## Calculated density and volume per atom for crystals that contain titanium

The table lists 10 crystals that contain titanium. For each, it gives the density and volume per atom. All values were calculated with r2SCAN in the unnamed code.

| crystal | structure | density (g/cm³) | volume per atom (Å³) |
|---|---|---|---|
| HfTiTaN3 | P-3m1 | 11.75 | 10.6 |
| KTi2FeO6 | P4/mmm | 4.23 | 11.2 |
| TiNiSi | Pnma | 5.75 | 13.0 |
| TiNbAlC | P-3m1 | 5.25 | 14.2 |
| Ti2RuSi2 | P4/mbm | 5.79 | 14.5 |
| TiPtMo2 | P4_2/mmc | 11.60 | 15.6 |
| HfTiGa2As2 | C2 | 8.47 | 16.8 |
| Ti12In2TlSn | P-6m2 | 6.51 | 18.0 |
| Ti3In | P6_3/mmc | 5.97 | 18.0 |
| K2TiAs2 | Ibam | 2.92 | 31.4 |

K2TiAs2 has the largest volume per atom in the table, at 31.4 Å³. HfTiTaN3 has the smallest, at 10.6 Å³. Compare the density with the volume per atom. No clear pattern appears. The density follows from two numbers. One is the mean atomic mass, in u. The other is the volume per atom, in Å³. Their ratio, times 1.6605, is the density in g/cm³.